# Results for crystals with the spinel structure, density and volume per atom

With SevenNet-l3i5 in SevenNet 0.13.0, the density and volume per atom were calculated for 13 crystals with the spinel structure. The results are listed in the table. No calculation gives the mean atomic mass. It is read from the formula.

| crystal | density (g/cm³) | mean atomic mass (u) | volume per atom (Å³) |
|---|---|---|---|
| MnAl2O4 | 4.012 | 24.70 | 10.22 |
| MgTi2O4 | 3.925 | 26.29 | 11.12 |
| Mg2SnO4 | 4.711 | 33.05 | 11.65 |
| Li2WO4 | 5.468 | 37.39 | 11.35 |
| Ga2CuO4 | 5.906 | 38.14 | 10.72 |
| Mn2NiS4 | 4.378 | 42.40 | 16.08 |
| CaRh2O4 | 5.665 | 44.27 | 12.98 |
| Cr2CdS4 | 4.159 | 49.23 | 19.66 |
| CdRh2O4 | 7.131 | 54.60 | 12.71 |
| Cd2SnO4 | 6.664 | 58.22 | 14.51 |
| Lu2HgS4 | 6.504 | 96.97 | 24.76 |
| Mn2NiTe4 | 6.758 | 97.00 | 23.83 |
| Mn2ZnTe4 | 5.934 | 97.95 | 27.41 |

Of all entries, the volume per atom of Mn2ZnTe4 is largest (27.41 Å³). That of MnAl2O4 is smallest (10.22 Å³). The volume per atom and the mean atomic mass tend to rise together. A larger volume per atom is mostly found with a higher mean atomic mass. One exception is Mn2NiS4 compared with CdRh2O4: Mn2NiS4 has the larger volume per atom of the two (16.08 Å³ against 12.71 Å³), yet its mean atomic mass is lower (42.40 u against 54.60 u). Averaged over the 8 crystals that contain oxygen, the volume per atom is 11.91 Å³. Averaged over the others, it is 22.35 Å³.